Calculated minimum direct gap, maximum zone-centre phonon frequency without LO shift and lattice parameter a for crystals with the rock-salt structure

For 6 crystals with the rock-salt structure, minimum direct gap, maximum zone-centre phonon frequency without LO shift and lattice parameter a were calculated with r2SCAN+D3(BJ) using VASP 6.6.1. The results are tabulated below. Mean atomic masses follow from the chemical formulas and are not results of the calculations.

| crystal | mean atomic mass (u) | minimum direct gap (eV) | max. phonon at Γ, no LO shift (cm⁻¹) | a (Å) |
|---|---|---|---|---|
| AgI | 117.39 | 3.1 | 66.1 | 6.07 |
| KF | 29.05 | 7.0 | 206.4 | 5.29 |
| CsCl | 84.18 | 5.6 | 108.6 | 6.95 |
| KI | 83.00 | 4.7 | 108.8 | 7.02 |
| AgCl | 71.66 | 3.6 | 128.6 | 5.50 |
| AgBr | 93.89 | 3.3 | 91.9 | 5.74 |

The mean atomic mass and the minimum direct gap largely run against each other: a higher mean atomic mass usually comes with a smaller minimum direct gap. The trend does not hold for CsCl and AgCl. With 84.18 u against 71.66 u, the mean atomic mass of CsCl is higher, while its minimum direct gap, 5.6 eV against 3.6 eV, is larger.

The minimum direct gap is largest for KF, at 7.0 eV, and smallest for AgI, at 3.1 eV. The mean minimum direct gap is 3.3 eV for the 3 crystals that contain silver and 5.8 eV for the remainder.